Calculations with PBE in ABINIT gave the band gap and mean nearest-neighbour distance of 11 crystals that contain cadmium. The table shows the results.

| crystal | structure | band gap (eV) | mean nearest-neighbour distance (Å) |
|---|---|---|---|
| CaCdC2O6 | R-3 | 3.438 | 1.51 |
| MgCdS2 | P3m1 | 1.901 | 2.50 |
| Sc2CdSe4 | P-42m | 1.647 | 2.60 |
| MgCdSe2 | P3m1 | 1.294 | 2.62 |
| MgCdTe2 | P3m1 | 1.242 | 2.84 |
| Zn2CdSe3 | I-4m2 | 0.808 | 2.52 |
| ZnCd2Se3 | I-4m2 | 0.605 | 2.59 |
| CdSe | zinc blende | 0.484 | 2.68 |
| HgCdSe2 | P3m1 | 0.000 | 2.70 |
| CdSnSe2 | P4/mmm | 0.000 | 2.94 |
| BaCd2Sb2 | P-3m1 | 0.000 | 3.06 |

The smallest mean nearest-neighbour distance belongs to CaCdC2O6 (1.51 Å). The largest belongs to BaCd2Sb2 (3.06 Å). In most cases, a larger mean nearest-neighbour distance comes with a smaller band gap. An exception is Sc2CdSe4. Its mean nearest-neighbour distance of 2.60 Å is larger than the 2.52 Å of Zn2CdSe3. Its band gap of 1.647 eV is larger than the 0.808 eV of Zn2CdSe3. In the series MgCdS2 2.50 Å, MgCdSe2 2.62 Å, MgCdTe2 2.84 Å, one element moves down its group. The mean nearest-neighbour distance increases with each step.

Measured band gaps are usually larger than those from PBE.